Below are 9 point defects in crystals that contain oxygen with their gap between filled and empty levels and maximum atomic spin moment. All values were calculated with LAK in VASP. The crystal structures themselves come from an earlier relaxation with LDA.

| crystal | crystal structure | defect | gap between filled and empty levels (eV) | max. spin moment of an atom (μB) |
|---|---|---|---|---|
| Sr2MgWO6 | I4/m | Mg vacancy, cell of 39 atoms | 0.000 | 0.19 |
| Si3GeO8 | C2/m | Si vacancy (site 2 of 2), cell of 35 atoms | 0.000 | 0.41 |
| Ta2O5 | Cmmm | 25% Zr | 0.000 | 0.22 |
| Ba3TiO5 | I4/mcm | Ba vacancy (10-fold site), cell of 35 atoms | 0.000 | 0.40 |
| FeH2SO5 | C2/c | O vacancy (3-fold site), cell of 35 atoms | 0.309 | 3.69 |
| LaYTa2O8 | C2 | Y-on-Ta antisite (site 2 of 2), cell of 24 atoms | 0.665 | 0.48 |
| NbAlO4 | Cmmm | As-doped, cell of 24 atoms | 0.748 | 0.41 |
| TaAlSi2O8 | I-4m2 | Si vacancy (site 2 of 2), cell of 23 atoms | 1.111 | 0.92 |
| MgSiO3 | C2/m | N-doped, cell of 30 atoms | 1.925 | 0.58 |

In most cases a larger maximum atomic spin moment goes with a larger gap between filled and empty levels, although there are exceptions. The O vacancy in FeH2SO5 goes against this: its maximum atomic spin moment is larger than that of As-doped NbAlO4 (3.69 μB against 0.41 μB), yet its gap between filled and empty levels is smaller (0.309 eV against 0.748 eV).